## Calculated defect formation energy, outward shift of the neighbours and density of states near the Fermi level of tantalum vacancies in crystals that contain carbon

Below are defect formation energy, outward shift of the neighbours and density of states near the Fermi level for 9 tantalum vacancies in crystals that contain carbon. These are calculated values, obtained with PBE in the unnamed code.

```
crystal,crystal structure,defect,defect formation energy (eV),mean outward shift of neighbours (Å),DOS within 0.4 eV of the Fermi level (states/eV per atom)
HfTaC2,R-3m,"Ta vacancy, cell of 27 atoms",6.049,0.10,0.24
TiTaC2,P4/mmm,"Ta vacancy, cell of 31 atoms",6.431,0.04,0.27
Ta7NbC8,C2/m,"Ta vacancy (site 1 of 4), cell of 31 atoms",4.174,0.04,0.31
Ta3Nb2C5,R-3m,"Ta vacancy (site 2 of 2), cell of 39 atoms",4.537,0.04,0.32
Ti3Ta3Si2C4,P3m1,"Ta vacancy (site 1 of 3), cell of 47 atoms",2.561,0.00,0.33
TaVC2,R-3m,"Ta vacancy, cell of 27 atoms",4.182,0.01,0.39
TaNbCN,Pmm2,"Ta vacancy (next to 4 C and 2 N), cell of 31 atoms",4.227,0.15,0.48
Ta2CN,P3m1,"Ta vacancy (next to 3 C and 1 N), cell of 35 atoms",3.289,0.12,0.51
TaNb3C3,R3m,"Ta vacancy, +1.5% biaxial strain in the (0001) plane, cell of 27 atoms",4.257,0.00,0.51
```

The outward shift of the neighbours does not follow the defect formation energy in any clear way in these data. The defect formation energy is 4.182 eV for the Ta vacancy in TaVC2 and 4.227 eV for the Ta vacancy in TaNbCN, almost equal. The outward shift of the neighbours, however, is 0.01 Å and 0.15 Å. All defects are neutral, and their energies refer to atoms exchanged with the pure elements.